Computed density of states near the Fermi level, lattice parameter a and bulk modulus across crystals of space group Pm-3m that contain nitrogen

Each of the 9 crystals of space group Pm-3m that contain nitrogen in the table was calculated with PBEsol in VASP 6.6.1, and the rows give the resulting density of states near the Fermi level, lattice parameter a and bulk modulus.

```
crystal  DOS within 0.2 eV of the Fermi level (states/eV per atom)  a (Å)  bulk modulus (GPa)
ZrV3N4                                                         0.8   4.23                 308
Zr4CN3                                                         0.3   4.58                 262
Fe3NiN                                                         1.2   3.71                 155
Nb3InN4                                                        0.5   4.46                 277
YIn3N4                                                         0.1   4.71                 170
ZrIn3N4                                                        0.3   4.67                 183
Hf4CN3                                                         0.3   4.52                 285
Ti4CN3                                                         0.4   4.23                 295
Ta4N                                                           0.7   4.25                 257
```

In the density of states near the Fermi level column, the top value is found for Fe3NiN and the bottom value for YIn3N4, 1.2 states/eV per atom and 0.1 states/eV per atom respectively. As a rule, where the lattice parameter a is larger, the density of states near the Fermi level is lower.

The lattice parameter a of Ta4N is larger than that of Ti4CN3, 4.25 Å compared with 4.23 Å, and still its density of states near the Fermi level is higher: 0.7 states/eV per atom for Ta4N, 0.4 states/eV per atom for Ti4CN3. Averaged over the 3 crystals that contain indium, the density of states near the Fermi level is 0.3 states/eV per atom, and over the remaining ones it is 0.6 states/eV per atom.